**Calculated minimum optical phonon frequency and mean nearest-neighbour distance for crystals of space group P6_3/mmc that contain carbon**

The table lists the minimum optical phonon frequency and mean nearest-neighbour distance of 6 crystals of space group P6_3/mmc that contain carbon, calculated with r2SCAN in the unnamed code.

```
crystal  min. optical phonon at Γ (cm⁻¹)  mean nearest-neighbour distance (Å)
C                                  541.2                               1.5370
ScGa3C3                             77.4                               2.0875
ScAl3C3                             64.8                               2.0612
ScIn3C3                             51.9                               2.2768
LuIn3C3                             41.5                               2.3012
ScTl3C3                           -179.5                               2.3493
```

A higher minimum optical phonon frequency mostly goes with a smaller mean nearest-neighbour distance in this table. ScGa3C3 goes against this tendency. Its minimum optical phonon frequency is higher than that of ScAl3C3 (77.4 cm⁻¹ against 64.8 cm⁻¹), yet its mean nearest-neighbour distance, 2.0875 Å, is larger than the 2.0612 Å of ScAl3C3. The series ScAl3C3 64.8 cm⁻¹, ScGa3C3 77.4 cm⁻¹, ScIn3C3 51.9 cm⁻¹, ScTl3C3 -179.5 cm⁻¹ replaces one element by the next in its group, yet the minimum optical phonon frequency rises at some steps and falls at others.

A reminder for the table of phonon frequencies: imaginary frequencies are written as negative numbers, and their presence means the structure is unstable in this form.